Net spin moment per atom and band gap on the k-point mesh for crystals that contain rubidium

Calculated net spin moment per atom and band gap on the k-point mesh for 9 crystals that contain rubidium are given in the table. The calculations used PBE+U as implemented in VASP. A gap below 0.1 eV counts as zero.

```
crystal      structure  net moment per atom (μB)  gap on the k-point mesh (eV)
Rb2Sc2Cr2O7      P-3m1                      0.45                           0.0
RbTlFeF6          Imma                      0.00                           0.0
RbCrPbO4          Pnma                      0.14                           1.1
RbCoGe3O8           C2                      0.00                           1.8
Rb4Fe2NiO6        C2/m                      0.46                           1.8
Rb2GdAgI6        Fm-3m                      0.70                           2.5
Rb2CaMnF6       P4/mmm                      0.00                           4.3
RbHfNiF7          Cmcm                      0.20                           5.1
RbKNiF4         P4/mmm                      0.00                           5.6
```

The net spin moment per atom does not follow the band gap on the k-point mesh in any recognisable pattern here. Averaged over the 4 crystals that contain fluorine, the net spin moment per atom is 0.05 μB. For the rest of the table the mean is 0.35 μB.